We calculated the estimated Vickers hardness, transverse speed of sound and elastic constant C44 of 6 crystals of three elements. The method was PET-OMat-S, and the program was UPET 0.3.1.

```
crystal,structure,estimated Vickers hardness (GPa),transverse speed of sound (km/s),C44 (GPa)
SiGe5N8,I-4,16.3,4.52,150
Ga3P2N,P3m1,7.8,3.42,48
Si4Ge5Sn,I-4m2,6.6,3.22,54
GaIn4P5,R3m,5.0,2.71,29
Al4GaSb5,R3m,4.2,2.55,25
GaIn2As3,I-4m2,4.2,2.29,36
```

- Of all crystals here, SiGe5N8 has the highest elastic constant C44. Its value is 150 GPa. The lowest elastic constant C44 belongs to Al4GaSb5, with 25 GPa.
- In most cases, a crystal with a higher elastic constant C44 also has a higher estimated Vickers hardness. This is a tendency, not a law.
- Ga3P2N and Si4Ge5Sn are a counterexample. With 54 GPa against 48 GPa, Si4Ge5Sn has the higher elastic constant C44. But its estimated Vickers hardness is lower: 6.6 GPa, against 7.8 GPa for Ga3P2N.